## Band gap, electron affinity and ionisation energy for a set of sheets that contain sulfur

This table summarizes calculated values of band gap, electron affinity and ionisation energy for 14 sheets that contain sulfur. Each value comes from optB88-vdW, as implemented in CP2K. The structures used here had previously been relaxed with PBE+D3(BJ).

```json
[
  {"crystal": "TiSn2S6", "form": "2 layers", "band gap (eV)": 0.54, "electron affinity (eV)": 6.177, "ionisation energy (eV)": 6.71},
  {"crystal": "HfTiS4", "form": "single layer", "band gap (eV)": 0.43, "electron affinity (eV)": 5.953, "ionisation energy (eV)": 6.38},
  {"crystal": "ZrHfS4", "form": "2 layers", "band gap (eV)": 1.09, "electron affinity (eV)": 5.664, "ionisation energy (eV)": 6.75},
  {"crystal": "ZrHf2S6", "form": "single layer", "band gap (eV)": 1.21, "electron affinity (eV)": 5.569, "ionisation energy (eV)": 6.78},
  {"crystal": "ZrHfSn2S8", "form": "single layer", "band gap (eV)": 1.33, "electron affinity (eV)": 5.515, "ionisation energy (eV)": 6.84},
  {"crystal": "BiSbS3", "form": "3 layers", "band gap (eV)": 0.67, "electron affinity (eV)": 5.514, "ionisation energy (eV)": 6.19},
  {"crystal": "Hf3SeS5", "form": "2 layers", "band gap (eV)": 0.98, "electron affinity (eV)": 5.354, "ionisation energy (eV)": 6.33},
  {"crystal": "Hf2Se3S", "form": "2 layers", "band gap (eV)": 0.63, "electron affinity (eV)": 5.271, "ionisation energy (eV)": 5.91},
  {"crystal": "InS", "form": "parallel, S over S", "band gap (eV)": 1.43, "electron affinity (eV)": 5.073, "ionisation energy (eV)": 6.51},
  {"crystal": "PtSn2Se2S4", "form": "single layer", "band gap (eV)": 1.49, "electron affinity (eV)": 5.000, "ionisation energy (eV)": 6.49},
  {"crystal": "In3Se2S", "form": "2 layers", "band gap (eV)": 1.07, "electron affinity (eV)": 4.962, "ionisation energy (eV)": 6.04},
  {"crystal": "PtS2", "form": "2 layers", "band gap (eV)": 0.80, "electron affinity (eV)": 4.897, "ionisation energy (eV)": 5.70},
  {"crystal": "BiSbTe2S", "form": "turned 180°, Te over Sb", "band gap (eV)": 0.66, "electron affinity (eV)": 4.492, "ionisation energy (eV)": 5.15},
  {"crystal": "WS2", "form": "3 layers", "band gap (eV)": 1.13, "electron affinity (eV)": 4.222, "ionisation energy (eV)": 5.35}
]
```

Of all entries, ZrHfSn2S8 shows the highest ionisation energy and BiSbTe2S the lowest. A larger electron affinity generally goes along with a higher ionisation energy in this set. An example of an exception is provided by TiSn2S6 and ZrHfSn2S8. The electron affinity is larger for TiSn2S6 (6.177 eV) than for ZrHfSn2S8 (5.515 eV), but the ionisation energy is lower for TiSn2S6, at 6.71 eV against 6.84 eV. The comparison of BiSbS3 with InS gives a further case of this kind. With an electron affinity of 5.514 eV, BiSbS3 lies above InS at 5.073 eV, and still its ionisation energy (6.19 eV) is lower than that of InS (6.51 eV). The 3 crystals that contain zirconium have a mean ionisation energy of 6.79 eV, compared with 6.07 eV for the rest.